**Minimum direct gap and ionisation energy calculated for films that contain silicon**

For 15 films that contain silicon we have calculated the minimum direct gap and ionisation energy with LDA, using VASP, and the results are collected in the following table. The crystal structures had been relaxed beforehand with another method, r2SCAN.

| crystal | crystal structure | film | minimum direct gap (eV) | ionisation energy (eV) |
|---|---|---|---|---|
| SiC(11-20) | wurtzite | 6.2 Å, H-capped | 3.272 | 5.4 |
| SiO2(110) | rutile | 14.8 Å | 3.908 | 8.2 |
| HfSiO4(110) | I4_1/amd | 9.3 Å | 4.367 | 8.2 |
| MgSiN2(11-20) | R-3m | 8.5 Å | 2.446 | 5.0 |
| SiGe2(101) | I4_1/amd | 11.6 Å, H-capped | 0.967 | 4.5 |
| GeSiC2(100) | P-4m2 | 11.0 Å, H-capped | 1.917 | 4.8 |
| Si2Ge(11-20) | P3m1 | 7.8 Å, H-capped | 1.129 | 4.7 |
| SiGe3(11-20) | R3m | 4.0 Å, H-capped | 2.039 | 5.1 |
| Al2SiGeO7(010) | Cm | 7.8 Å | 2.937 | 7.6 |
| SiGe(110) | zinc blende | 11.7 Å, H-capped | 0.890 | 4.6 |
| MgGa2SiN4(100) | I-42m | 11.4 Å | 0.198 | 6.2 |
| Si3Sn(100) | P2/m | 17.1 Å, H-capped | 0.358 | 4.5 |
| SiGeO4(110) | C222_1 | 15.0 Å | 4.233 | 8.5 |
| ThSiO4(110) | I4_1/amd | 5.0 Å | 3.732 | 7.1 |
| Y2Si2O7(010) | P2_1/c | 5.4 Å | 3.568 | 6.4 |

Crystals with a higher ionisation energy tend to have a larger minimum direct gap as well, though the rule is not without exceptions. MgGa2SiN4(100) is an exception: its ionisation energy is higher than that of GeSiC2(100) (6.2 eV against 4.8 eV), yet its minimum direct gap is smaller, 0.198 eV against 1.917 eV. The 6 crystals that contain oxygen have a mean ionisation energy of 7.7 eV, the others one of 5.0 eV.